Calculated band gap and energy above the bulk across sheets that contain oxygen

Listed below are 16 sheets that contain oxygen, each with its band gap and energy above the bulk as calculated with r2SCAN+rVV10 in the unnamed plane-wave code.

```
crystal               form  band gap (eV)  energy above the bulk (J/m²)
CrH2O2        single layer           1.10                           0.9
CrW2MoO12     single layer           1.42                           0.4
SnO               5 layers           0.20                           0.5
NiO2              3 layers           1.39                           0.4
MnCrAl2Cl4O4  single layer           0.57                           0.2
MgH2O2            2 layers           4.11                           0.6
ZnWO4             3 layers           3.60                           0.4
CuSn3O4           3 layers           0.00                           0.4
Cu2Bi2SeSO2       3 layers           0.00                           2.6
PdN2O6            2 layers           1.88                           0.4
W4S3O5        single layer           1.52                           0.3
PbSeO3            2 layers           3.76                           0.9
SnPb3O4           2 layers           1.78                           0.5
Pt4SeS3O4         2 layers           0.00                           1.0
TiGeO3        single layer           2.00                           0.3
V2O5          single layer           2.53                           0.5
```

The 3 crystals that contain sulfur have a mean band gap of 0.51 eV, the others one of 1.87 eV. Within this set, knowing the energy above the bulk gives no clear indication of the band gap.